### Computed substitution energy, change in volume per atom and distance to the site's neighbours for point defects in crystals that contain cadmium

The table below lists the substitution energy, change in volume per atom and distance to the site's neighbours of 15 point defects in crystals that contain cadmium. I calculated all values with PET-OMat-S in UPET 0.3.1.

| crystal | crystal structure | defect | substitution energy (eV) | change in volume (%) | mean distance to neighbours (Å) |
|---|---|---|---|---|---|
| MgZnCdO3 | P3m1 | Bi-doped, −1% biaxial strain in the (0001) plane, cell of 24 atoms | 6.0 | 4.68 | 2.298 |
| BeCd3S4 | P-43m | Bi-doped, cell of 32 atoms | 3.2 | 3.29 | 2.502 |
| Mg2Cd2Te3Se | Amm2 | Bi-doped, cell of 32 atoms | 2.3 | 1.85 | 2.866 |
| Cr2CdS4 | spinel | Sb-doped, cell of 28 atoms | 1.9 | 1.99 | 2.612 |
| Cd3Hg2Te3Se2 | R3m | Bi-doped, cell of 30 atoms | 1.8 | 0.47 | 2.870 |
| Cd3Hg3Te4Se2 | Cm | Sb-doped, cell of 24 atoms | 1.5 | 1.42 | 2.773 |
| LiZn3CdPt3 | P-4m2 | Au-doped, cell of 32 atoms | 1.2 | 1.36 | 2.800 |
| CdSiAs2 | I-42d | Au-doped, cell of 40 atoms | 0.5 | -0.62 | 2.568 |
| Cd2Sn2Sb3P | C2 | Pb-doped, cell of 32 atoms | 0.5 | 0.56 | 2.881 |
| ZnCd5Se2S4 | Cm | Br-doped, cell of 24 atoms | 0.4 | 2.92 | 2.885 |
| CdTe | zinc blende | Al-doped, cell of 32 atoms | 0.3 | -0.60 | 2.688 |
| MnCdSe2 | Cm | Cl-doped, cell of 32 atoms | -0.3 | 0.41 | 2.811 |
| RbCdF3 | cubic perovskite | In-doped, cell of 35 atoms | -0.3 | -0.01 | 2.129 |
| Mg3Zn2CdO6 | P31m | Ga-doped, cell of 36 atoms | -0.4 | 0.20 | 1.892 |
| Zn3Cd2S5 | R3m | Mg-doped, cell of 30 atoms | -1.3 | 0.94 | 2.478 |

- I looked for a connection between the substitution energy and the distance to the site's neighbours but see none that is clear.
- The mean distance to the site's neighbours is 2.841 Å among the 5 crystals that contain selenium and 2.485 Å among the others.
- Among these crystals, the distance to the site's neighbours of Br-doped ZnCd5Se2S4 is largest, at 2.885 Å, while that of Ga-doped Mg3Zn2CdO6 is smallest, at 1.892 Å.

Each defect is neutral, and any atom added or removed is exchanged with its pure element.